Table of defect formation energy and outward shift of the neighbours, point defects in crystals that contain germanium

Calculated defect formation energy and outward shift of the neighbours for 11 point defects in crystals that contain germanium follow. Method: PBEsol, program: GPAW.

| crystal | crystal structure | defect | defect formation energy (eV) | mean outward shift of neighbours (Å) |
|---|---|---|---|---|
| GeO2 | P4_2/mnm | Ge vacancy, cell of 23 atoms | 11.74 | 0.07 |
| Si3Ge5Sn2 | Imm2 | Ge-on-Si antisite (site 1 of 2), cell of 30 atoms | -0.08 | 0.04 |
| Si13Ge | Cm | Si vacancy (site 13 of 13), cell of 27 atoms | 3.29 | -0.23 |
| SiGe2 | F222 | Ge vacancy (next to 4 Si), −1% biaxial strain in the (110) plane, cell of 29 atoms | 3.09 | -0.46 |
| Si7Ge5 | Cm | Si vacancy (site 6 of 7), cell of 35 atoms | 2.73 | -0.25 |
| GeAsSe | – | As vacancy, sheet, cell of 23 atoms | 1.55 | -0.04 |
| Si3Ge2Sn | P3m1 | Ge-on-Si antisite (next to 1 Ge and 3 Sn), cell of 24 atoms | -0.07 | 0.03 |
| Ge2SiN4 | P2_1/m | Si-on-Ge antisite (site 2 of 2), cell of 28 atoms | -2.35 | -0.08 |
| ZnGeP2 | I-42d | Zn-on-Ge antisite, cell of 32 atoms | 1.05 | 0.00 |
| SiGeO4 | C222_1 | Si-on-Ge antisite, cell of 24 atoms | -3.47 | -0.13 |
| Si3Ge2 | Imm2 | Si vacancy (next to 1 Ge and 3 Si), cell of 29 atoms | 2.55 | -0.54 |

In this set, defect formation energy does not follow outward shift of the neighbours in any clear way. For the 8 crystals that contain silicon, the mean outward shift of the neighbours comes to -0.20 Å. The other crystals give 0.01 Å. Outward shift of the neighbours ranges from -0.54 Å for the Si vacancy in Si3Ge2 to 0.07 Å for the Ge vacancy in GeO2. The defects are treated as neutral, with energies for atom exchange against the pure elements.